Mean nearest-neighbour distance and density for a set of crystals that contain rhenium

The following table contains calculated values of the mean nearest-neighbour distance and density for 6 crystals that contain rhenium. The calculations were carried out in MACE 0.3.16 with MACE-MPA-0.

| crystal | mean nearest-neighbour distance (Å) | density (g/cm³) |
|---|---|---|
| ReWP4 (Cm) | 2.247 | 9.550 |
| Nb2Re (Fmmm) | 2.709 | 12.142 |
| Fe3Pd2Re3 (Amm2) | 2.643 | 14.148 |
| PtRuRe2Si2 (Pmn2_1) | 2.373 | 14.535 |
| ReMoO6 (P4/nmm) | 1.837 | 5.561 |
| Sr2CrReO6 (Fm-3m) | 2.141 | 6.800 |

Of the crystals listed, PtRuRe2Si2 has the highest density, at 14.535 g/cm³, and ReMoO6 the lowest, at 5.561 g/cm³. Crystals with a higher density mostly have a larger mean nearest-neighbour distance as well. This does not hold for PtRuRe2Si2 and Nb2Re. The density of PtRuRe2Si2 is higher (14.535 g/cm³ against 12.142 g/cm³), but its mean nearest-neighbour distance is smaller (2.373 Å against 2.709 Å).